Maximum atomic spin moment and maximum gap near the Fermi level for a set of point defects in crystals that contain silicon

For 11 point defects in crystals that contain silicon, the maximum atomic spin moment and maximum gap near the Fermi level were calculated with LDA using CP2K, and the results are collected in the following table. Before these calculations, all structures were relaxed with PBE.

| crystal | crystal structure | defect | max. spin moment of an atom (μB) | max. gap near the Fermi level (eV) |
|---|---|---|---|---|
| SiC | P6_3mc | Si vacancy (site 1 of 2), cell of 31 atoms | 0.0 | 0.820 |
| SiGe3O8 | P2/m | 6.25% N | 0.8 | 0.840 |
| Si5GeN8 | Pm | 12.5% O | 0.6 | 1.539 |
| Si3N4 | P31c | N vacancy (site 1 of 4), cell of 27 atoms | 0.5 | 1.540 |
| Ge2SiN4 | Cc | Ge vacancy (site 2 of 2), cell of 27 atoms | 0.8 | 1.678 |
| Si3Ge3N8 | Imm2 | Al-doped, cell of 28 atoms | 0.1 | 1.786 |
| Zn2SiO4 | I-42d | Si vacancy, cell of 27 atoms | 0.8 | 1.877 |
| Y2SiGeO7 | Cm | Cl-doped, cell of 33 atoms | 0.5 | 2.598 |
| Mg2SiGeO6 | R3 | Ge vacancy, cell of 39 atoms | 0.6 | 3.384 |
| TiSi2O6 | C2 | F-doped, cell of 36 atoms | 1.0 | 3.601 |
| Mg2SiO4 | spinel | Mg-on-Si antisite, cell of 56 atoms | 0.3 | 4.649 |

Of all the entries, F-doped TiSi2O6 reaches the largest maximum atomic spin moment and the Si vacancy in SiC the smallest maximum atomic spin moment, at 1.0 μB and 0.0 μB respectively. No clear relation between maximum gap near the Fermi level and maximum atomic spin moment appears in this table.